# Crystals of space group C2/m that contain chlorine, with calculated band gaps

This table holds calculated band gaps for 7 crystals of space group C2/m that contain chlorine. The method was HSE06@PBE, and the program GPAW. Structural relaxation had been carried out earlier with PBEsol, not with the method of these calculations. The mean atomic mass in the table is not a result of the calculations. It follows directly from the chemical formula.

```
crystal	mean atomic mass (u)	band gap (eV)
Zn3Sb2S2Cl8	52.49	3.6
Li4BrCl3	26.75	6.8
CaH2CClO3	17.19	5.2
Bi4PClO4	96.63	0.9
Zn3As2S2Cl8	46.25	3.5
Zn3Bi2S2Cl8	64.12	3.7
Sr2CN2Cl2	40.88	5.5
```

A higher mean atomic mass mostly goes together with a smaller band gap in this table. One departure from this concerns Zn3Bi2S2Cl8 and Zn3As2S2Cl8. Although the mean atomic mass of Zn3Bi2S2Cl8 is higher, at 64.12 u against 46.25 u, its band gap is larger, at 3.7 eV against 3.5 eV.